## Calculated onset of strong absorption, reflectance at 589 nm and extinction coefficient at 193 nm for a set of crystals of three elements

Below are 13 crystals of three elements with their onset of strong absorption, reflectance at 589 nm and extinction coefficient at 193 nm. The values were calculated with TASK, using VASP 6.6.1. These values rest on structures relaxed with HSE06.

```
crystal,structure,onset of absorption above 10 per μm (eV),reflectance at 589 nm (%),extinction coefficient at 193 nm
SiC2N4,Pn-3m,5.67,5.3,1.513
Mg5CdO6,P-6m2,6.49,5.7,0.146
Ca2GeO4,I4/mmm,6.40,8.1,0.154
Ba2SnO4,I4/mmm,5.51,9.3,0.317
YAlO3,cubic perovskite,6.07,10.1,0.364
LaAlO3,cubic perovskite,5.80,10.9,0.470
Al2TeS2,I4_1md,4.27,14.2,1.165
TiSnO3,P4mm,3.24,16.9,1.106
Ga2TeS2,I4_1md,3.63,17.3,1.447
CaAg2S2,P-3m1,3.91,19.2,1.425
CuBS2,I-42d,3.53,22.8,1.123
MgGeP2,I-42d,3.07,24.3,2.407
BeGeP2,I-42d,3.30,27.3,3.049
```

The reflectance at 589 nm ranges from 5.3 % for SiC2N4 to 27.3 % for BeGeP2. There is a tendency for the onset of strong absorption to be lower in crystals whose reflectance at 589 nm is higher. Compare Ca2GeO4 with SiC2N4: reflectance at 589 nm 8.1 % against 5.3 %, onset of strong absorption 6.40 eV against 5.67 eV. The reflectance at 589 nm of Ca2GeO4 is higher, and still its onset of strong absorption is higher.